The values in the following table are band gap and surface energy for 6 films with (101) faces, all computed with r2SCAN+D3(BJ) in the unnamed code.

```
crystal      crystal structure    film  band gap (eV)  surface energy (J/m²)
Cu2PS4(101)              I-42m  13.8 Å           0.00                  0.466
NbRh(101)               P4/mmm   6.8 Å           0.00                  2.916
SnO2(101)               rutile  10.8 Å           1.34                  1.919
ZrO2(101)             P4_2/nmc  11.8 Å           4.18                  1.482
SiO2(101)               rutile   9.0 Å           4.94                  2.511
BeO(101)              P4_2/mnm   9.3 Å           6.25                  2.127
```

Of all entries, NbRh(101) shows the highest surface energy (2.916 J/m²) and Cu2PS4(101) the lowest (0.466 J/m²). There is no clear link between band gap and surface energy in this set.